## Crystals of space group P-6m2 that contain iridium and their density, density of states near the Fermi level and volume per atom

The table below lists density, density of states near the Fermi level and volume per atom for 16 crystals of space group P-6m2 that contain iridium. All values were calculated with PBE in VASP.

| crystal | density (g/cm³) | DOS within 0.2 eV of the Fermi level (states/eV per atom) | volume per atom (Å³) |
|---|---|---|---|
| Cr6PdIr | 10.1 | 1.45 | 12.598 |
| NiIr5 | 20.1 | 1.35 | 14.059 |
| FeNiIr2 | 15.9 | 1.22 | 12.996 |
| NdAuIrSi3 | 9.7 | 1.07 | 17.555 |
| Al5Co3Ir2 | 8.2 | 0.98 | 14.037 |
| PdIrRu2Si2 | 11.2 | 0.92 | 13.757 |
| Cu6RhIr | 11.1 | 0.91 | 12.683 |
| Co2PdIrGe2 | 11.3 | 0.85 | 13.704 |
| Mn6PtIr | 12.6 | 0.78 | 11.806 |
| Mn6PdIr | 11.1 | 0.77 | 11.778 |
| VIr6Re | 20.2 | 0.68 | 14.300 |
| Cu6PtIr | 12.4 | 0.61 | 12.853 |
| Ni2Ir2SiGe | 13.0 | 0.52 | 12.804 |
| PdIrRe6 | 19.9 | 0.50 | 14.787 |
| Al3Cu3Ir2 | 9.2 | 0.41 | 14.817 |
| GaIr2As | 13.2 | 0.38 | 16.686 |

Sorting by density of states near the Fermi level doesn't bring the density into any clear order. The mean density is 16.3 g/cm³ for the 3 crystals that contain nickel. It is 12.3 g/cm³ for all others.